# Minimum optical phonon frequency and lattice parameter a of crystals of space group I-42m

This entry holds the minimum optical phonon frequency and lattice parameter a of 17 crystals of space group I-42m, as calculated with SevenNet-l3i5 in SevenNet.

```
crystal	min. optical phonon at Γ (cm⁻¹)	a (Å)
CaSc2ZrO6	-266	5.55
SrSc2ZrO6	-248	5.60
ScZr2CuO6	-239	5.53
BaTiAl2O6	-238	5.49
BaSc2ZrO6	-234	5.69
YScAl2O6	-231	5.20
NaScHf2O6	-224	5.52
NaScTi2O6	-221	5.29
Al2SnPbO6	-208	5.34
LaScAl2O6	-196	5.26
CsLuSn2O6	-180	5.74
KScNb2O6	-169	5.56
BaZrAl2Se6	-152	6.78
LaYAl2O6	-130	5.32
Hf3NbO8	-51	5.10
KNa2AsO4	93	5.77
Al4SeCN2	157	4.75
```

Minimum optical phonon frequency and lattice parameter a do not appear to be connected in any clear way here. Of all entries, Al4SeCN2 shows the highest minimum optical phonon frequency (157 cm⁻¹) and CaSc2ZrO6 the lowest (-266 cm⁻¹). The series CaSc2ZrO6 -266 cm⁻¹, SrSc2ZrO6 -248 cm⁻¹, BaSc2ZrO6 -234 cm⁻¹ shows the minimum optical phonon frequency increasing with each step down the group. For the 9 entries that contain scandium, the mean minimum optical phonon frequency is -225 cm⁻¹. The remaining entries give -89 cm⁻¹. A reminder on reading the phonon table: frequencies given as negative numbers are imaginary frequencies, and they show that the structure is unstable in this form.